For 11 sheets that contain antimony, the electron affinity and ionisation energy were calculated with r2SCAN+D4 using VASP, and the results are collected below. Before the property calculations, each structure was relaxed with PBE+D3(BJ).

| crystal | form | electron affinity (eV) | ionisation energy (eV) |
|---|---|---|---|
| Sb2S3 | single layer | 4.989 | 5.96 |
| BiSb3Te3Se3 | 2 layers | 4.726 | 4.88 |
| Bi2Sb4Te3Se6 | 2 layers | 4.647 | 5.35 |
| Sb2TeSe2 | 2 layers | 4.556 | 5.18 |
| BiSbTe2Se | 2 layers | 4.405 | 5.00 |
| Sb2Te2Se | 3 layers | 4.308 | 4.66 |
| Bi2Sb4Te6Se3 | single layer | 4.234 | 5.20 |
| Bi3SbTe6 | single layer | 4.217 | 5.43 |
| BiSbTe3 | single layer | 4.175 | 5.26 |
| BiSb3Te6 | single layer | 4.111 | 5.15 |
| Sb2Te3 | single layer | 3.982 | 4.95 |

No clear trend connects electron affinity with ionisation energy in this set. The electron affinity is largest for Sb2S3, at 4.989 eV, and smallest for Sb2Te3, at 3.982 eV.